## Table of band gap and effective hole mass for crystals of two elements

Using Elk at the LDA level, the band gap and effective hole mass were obtained for 8 crystals of two elements. They are listed below. The geometries used here come from relaxations with r2SCAN.

```
crystal             band gap (eV)  hole mass (mₑ)
SnC (zinc blende)             0.8            0.17
Na3Sb (P6_3/mmc)              0.3            0.15
CsF (rock salt)               5.1            1.89
MgS (rock salt)               2.6            0.48
SiSn (zinc blende)            0.4            0.06
AgBr (rock salt)              0.4            0.53
CaS (rock salt)               2.2            0.47
Bi2O3 (P-3m1)                 1.1            1.05
```

The band gap ranges from 0.3 eV for Na3Sb to 5.1 eV for CsF. Where the effective hole mass is larger, the band gap is mostly larger too. The tendency does not hold for AgBr and CaS. Although AgBr has the larger effective hole mass of the two (0.53 mₑ, 0.47 mₑ), its band gap of 0.4 eV is smaller than the 2.2 eV of CaS. Bi2O3 and MgS are a further exception. Bi2O3 has the larger effective hole mass (1.05 mₑ against 0.48 mₑ), yet its band gap of 1.1 eV is smaller than that of MgS, which is 2.6 eV.